**Work function and density of states near the Fermi level of films with (010) faces that contain molybdenum**

Let us work through a set of 12 films with (010) faces that contain molybdenum. Their work function and density of states near the Fermi level were calculated with GPAW 26.7.0 at the PBE level and are listed below. Before these calculations, the crystal structures had been relaxed with PBEsol.

| crystal | crystal structure | film | work function (eV) | DOS within 0.2 eV of the Fermi level (states/eV per atom) |
|---|---|---|---|---|
| HfMoAs2(010) | Imm2 | 7.1 Å | 4.390 | 0.707 |
| TiNbMo2(010) | Imm2 | 6.6 Å | 4.512 | 1.317 |
| W2MoSi5Ge(010) | Cm | 9.1 Å | 4.333 | 0.521 |
| W3Mo(010) | Cmmm | 8.9 Å | 4.753 | 0.705 |
| MoP4(010) | C2/c | 11.1 Å | 3.842 | 0.488 |
| MoP2(010) | Cmc2_1 | 11.1 Å | 4.824 | 0.254 |
| Mo2Si3Ge(010) | Amm2 | 9.1 Å | 4.190 | 0.470 |
| TaWMo2Si8(010) | Cmm2 | 11.8 Å | 4.388 | 0.393 |
| TaW2Mo(010) | – | 9 Å, Mo at the surface | 4.557 | 0.706 |
| Nb2WMo(010) | Cmmm | 9.1 Å | 4.535 | 0.917 |
| WMo(010) | Cmmm | 11.1 Å | 4.613 | 0.735 |
| WMoSi4(010) | Cmmm | 11.7 Å | 4.452 | 0.420 |

Of all the crystals listed, MoP2(010) has the largest work function, 4.824 eV, while MoP4(010) has the smallest, 3.842 eV. In this set of crystals, knowing the work function tells us little about the density of states near the Fermi level.